# Crystals that contain bromine: shear modulus, transverse speed of sound and Poisson's ratio

The table contains 12 crystals that contain bromine together with their shear modulus, transverse speed of sound and Poisson's ratio, which were calculated with MACE-MPA-0 in MACE 0.3.16. No calculation was needed for the mean atomic mass, as it was obtained from the formula of each crystal.

| crystal | shear modulus (GPa) | transverse speed of sound (km/s) | mean atomic mass (u) | Poisson's ratio |
|---|---|---|---|---|
| Cs2Rb2Br2O (I4/mmm) | 5.91 | 1.30 | 88 | 0.30 |
| La2Te2BrCl (P2_1/c) | 25.90 | 2.07 | 108 | 0.30 |
| RbScPBr (R3m) | 16.37 | 2.15 | 60 | 0.31 |
| Rb2TeBr6 (Fm-3m) | 4.40 | 1.09 | 86 | 0.29 |
| RbMgHBr2 (Pmmm) | 17.94 | 2.24 | 54 | 0.21 |
| CuAgIBr (R3m) | 8.12 | 1.24 | 95 | 0.39 |
| KMgHBr2 (Pmmm) | 17.59 | 2.38 | 45 | 0.23 |
| RbCuAgBr4 (P4/nmm) | 9.57 | 1.59 | 82 | 0.26 |
| Li4IBr3 (Pm-3m) | 13.71 | 1.96 | 49 | 0.24 |
| Ta4PBr (P4mm) | 33.64 | 1.70 | 139 | 0.26 |
| CsTlI2Br (P4/mmm) | 4.64 | 0.99 | 134 | 0.37 |
| Sc2PBr3 (P4/mmm) | 31.81 | 2.86 | 60 | 0.25 |

The shear modulus ranged from 4.40 GPa for Rb2TeBr6 to 33.64 GPa for Ta4PBr. I found that a higher transverse speed of sound usually went together with a higher shear modulus. The trend was broken by KMgHBr2 and Ta4PBr: although the transverse speed of sound of KMgHBr2 (2.38 km/s) was higher than that of Ta4PBr (1.70 km/s), its shear modulus (17.59 GPa) was lower than that of Ta4PBr (33.64 GPa).